On the work function and maximum atomic spin moment of films with (110) faces

This section records the work function and maximum atomic spin moment calculated for 17 films with (110) faces. All values came from PBE calculations carried out in GPAW.

```
crystal,crystal structure,film,work function (eV),max. spin moment of an atom (μB)
GaCo2Sn(110),P4/mmm,8.6 Å,4.51,0.71
Fe2Co3Ru(110),–,"12 Å, Ru at the surface",4.86,2.84
MnGa(110),P4/mmm,3.8 Å,4.37,3.38
FeCu3(110),P4/mmm,3.6 Å,4.50,2.76
Fe3C2(110),I4/mmm,4.0 Å,4.85,2.16
Co2NiIr(110),Pmmm,4.2 Å,5.09,1.83
BeCo(110),CsCl type,7.3 Å,4.96,1.04
FeCo3(110),P4/mmm,3.5 Å,4.57,2.91
CoCu2(110),fluorite,3.9 Å,4.43,1.69
FeNi(110),P4/mmm,3.6 Å,4.64,2.88
Co(110),fcc,16.2 Å,4.41,1.87
MnNi2Si(110),Heusler,6.0 Å,4.64,3.68
VCo2Si(110),Heusler,8.0 Å,4.66,0.92
Fe3Co2Ni(110),P4/mmm,8.1 Å,4.78,2.93
NiPt(110),P4/mmm,5.8 Å,5.26,0.89
Fe(110),bcc,8.0 Å,4.83,2.54
ZrTiCu2(110),P4/mmm,8.9 Å,3.79,0.24
```

- No crystal in the table exceeded MnNi2Si(110) in maximum atomic spin moment (3.68 μB), and none fell below ZrTiCu2(110) (0.24 μB).
- Within this table, the maximum atomic spin moment showed no consistent dependence on the work function.
- Although their work function was almost identical, 4.64 eV for MnNi2Si(110) and 4.66 eV for VCo2Si(110), the two differed clearly in maximum atomic spin moment, with 3.68 μB against 0.92 μB.
- The 7 crystals that contain iron had a mean maximum atomic spin moment of 2.72 μB, compared with 1.62 μB for the others.